For 9 crystals that contain sulfur, the net spin moment per atom, density and volume per atom given here were calculated with PBEsol, using Quantum ESPRESSO.

| crystal | structure | net moment per atom (μB) | density (g/cm³) | volume per atom (Å³) |
|---|---|---|---|---|
| MnCdSeS | Cm | 1.2 | 4.71 | 24.53 |
| Cr5Te5S3 | Cm | 1.1 | 5.90 | 21.51 |
| Cr5Te3S5 | Cm | 1.1 | 5.47 | 18.74 |
| Ti2NbVS8 | Pmmm | 0.0 | 3.68 | 18.66 |
| NbCrS4 | Cmmm | 0.4 | 4.13 | 18.31 |
| TaVS4 | Cmmm | 0.1 | 5.45 | 18.28 |
| FeCu2GeS4 | I-42m | 0.5 | 4.48 | 17.78 |
| Fe2PS5 | Imma | 0.1 | 3.71 | 16.96 |
| VS2 | Pnnm | 0.3 | 4.11 | 15.51 |

In general, a larger net spin moment per atom goes together with a higher density in this set, although the relation is not strict. The tendency does not hold for NbCrS4 and TaVS4. With a net spin moment per atom of 0.4 μB, NbCrS4 exceeds TaVS4 (0.1 μB) in this respect, but its density of 4.13 g/cm³ is lower than that of TaVS4, which is 5.45 g/cm³. Among the crystals listed, MnCdSeS has the largest net spin moment per atom, at 1.2 μB, and Ti2NbVS8 the smallest, at 0.0 μB. A mean net spin moment per atom of 0.1 μB is found for the 3 entries that contain vanadium, compared with 0.7 μB for the rest of the table.

Calculations of this kind do not establish whether all of these crystals can be made, and some of them exist only on paper.